# On the mean nearest-neighbour distance, work function and surface energy of films with (010) faces

For 10 films with (010) faces, the mean nearest-neighbour distance, work function and surface energy were calculated with r2SCAN in VASP 6.6.1, and the results are collected in the following table.

| crystal | crystal structure | film | mean nearest-neighbour distance (Å) | work function (eV) | surface energy (J/m²) |
|---|---|---|---|---|---|
| TiSi(010) | Cmmm | 12.4 Å | 2.639 | 3.542 | 1.2 |
| TiAl2(010) | Pmmn | 3.7 Å | 2.665 | 3.761 | 1.6 |
| Mg2Cu(010) | Fddd | 8.9 Å | 2.592 | 3.773 | 1.1 |
| CoNiSiGe(010) | Pmc2_1 | 17.5 Å | 2.271 | 4.340 | 2.2 |
| Cu5Pt(010) | Cmmm | 16.1 Å | 2.543 | 4.538 | 1.8 |
| Al5Cu4Au(010) | Cm | 4.1 Å | 2.502 | 4.697 | 1.3 |
| PtIrSiGe(010) | Pmn2_1 | 11.0 Å | 2.440 | 4.867 | 2.1 |
| NiPdSi2(010) | Pmmn | 6.6 Å | 2.342 | 4.868 | 1.3 |
| PtSi(010) | Pnma | 7.2 Å | 2.370 | 4.944 | 1.6 |
| MgZn2CdO4(010) | Amm2 | 11.8 Å | 1.946 | 5.421 | 2.6 |

Crystals with a larger work function tend to have a smaller mean nearest-neighbour distance. The tendency does not hold for PtIrSiGe(010) and CoNiSiGe(010). Here PtIrSiGe(010) has the larger work function (4.867 eV, against 4.340 eV for CoNiSiGe(010)), but its mean nearest-neighbour distance, 2.440 Å, is larger than the 2.271 Å found for CoNiSiGe(010). The mean nearest-neighbour distance ranges from 1.946 Å for MgZn2CdO4(010) to 2.665 Å for TiAl2(010).